**Calculated work function, density of states near the Fermi level and maximum atomic spin moment for films with (001) faces**

The table lists the work function, density of states near the Fermi level and maximum atomic spin moment of 6 films with (001) faces. I calculated all values with LDA in Quantum ESPRESSO. Before these calculations, I relaxed the crystal structures with PBEsol.

```
crystal         crystal structure                     film  work function (eV)  DOS within 0.2 eV of the Fermi level (states/eV per atom)  max. spin moment of an atom (μB)
MnSi(001)                   P2_13                    8.9 Å               4.566                                                      0.708                             2.429
FeB(001)                     Cmcm                    5.9 Å               5.330                                                      0.860                             1.532
NbCrC2(001)                     –   9 Å, Cr at the surface               4.981                                                      0.710                             1.355
SrVPbO4(001)                    –  13 Å, Pb at the surface               3.058                                                      0.401                             0.545
Sr2VO4(001)                     –  13 Å, Sr at the surface               2.126                                                      0.365                             0.537
Ir2Ru3O10(001)                  –   8 Å, Ir at the surface               5.161                                                      0.881                             0.003
```

Of the crystals in the table, Ir2Ru3O10(001) has the highest density of states near the Fermi level, at 0.881 states/eV per atom, and Sr2VO4(001) has the lowest density of states near the Fermi level, at 0.365 states/eV per atom. The work function and the density of states near the Fermi level tend to move together in this set: crystals with a larger work function usually have a higher density of states near the Fermi level. The tendency does not hold for FeB(001) and Ir2Ru3O10(001). With 5.330 eV against 5.161 eV, FeB(001) has the larger work function, but its density of states near the Fermi level, 0.860 states/eV per atom, is lower than that of Ir2Ru3O10(001), 0.881 states/eV per atom. Crystals that contain oxygen (3 of them) average 0.549 states/eV per atom in density of states near the Fermi level, while the others average 0.759 states/eV per atom.